The following table gives calculated values for 8 crystals of four elements. The density and volume per atom were computed with PBE, and all runs were performed with VASP.

| crystal | structure | density (g/cm³) | volume per atom (Å³) |
|---|---|---|---|
| Li2CoRhO4 | C2/m | 5.56 | 8.947 |
| ZrHfGe2O8 | P422 | 7.16 | 10.495 |
| Ta3Nb2VN6 | P-6 | 10.66 | 11.215 |
| MgGeAsP | R3m | 3.43 | 24.524 |
| Al3GaBi2Sb2 | C2 | 5.31 | 31.727 |
| In4Sb2AsP | R3m | 5.22 | 32.160 |
| Pb3As4P2I4 | P3m1 | 4.69 | 40.639 |
| Rb2HfCdTe4 | P-6m2 | 4.69 | 42.987 |

Of the crystals in the table, Ta3Nb2VN6 has the highest density, at 10.66 g/cm³, and MgGeAsP the lowest, at 3.43 g/cm³. On the whole, density and volume per atom move in opposite directions across the table, although individual crystals depart from this. The comparison of Ta3Nb2VN6 with Li2CoRhO4 runs against this tendency. Although the density of Ta3Nb2VN6 is higher, at 10.66 g/cm³ compared with 5.56 g/cm³, its volume per atom of 11.215 Å³ is larger than the 8.947 Å³ of Li2CoRhO4. The higher density of Ta3Nb2VN6 relative to Li2CoRhO4, despite its larger volume per atom, is explained by its mean atomic mass of 71.97 u, compared with 29.96 u for Li2CoRhO4. A similar departure is observed when In4Sb2AsP is compared with MgGeAsP. The density is higher for In4Sb2AsP (5.22 g/cm³) than for MgGeAsP (3.43 g/cm³), whereas the volume per atom of In4Sb2AsP (32.160 Å³) is larger than that of MgGeAsP (24.524 Å³). Although In4Sb2AsP has the larger volume per atom, it is the denser of the two because its atoms are heavier on average, at 101.09 u against 50.71 u for MgGeAsP. A distinction can be drawn between the 3 crystals that contain phosphorus, with a mean density of 4.45 g/cm³, and the rest, with 6.68 g/cm³. With PBE, calculated volumes tend to be slightly larger than measured values. The densities are correspondingly slightly too low.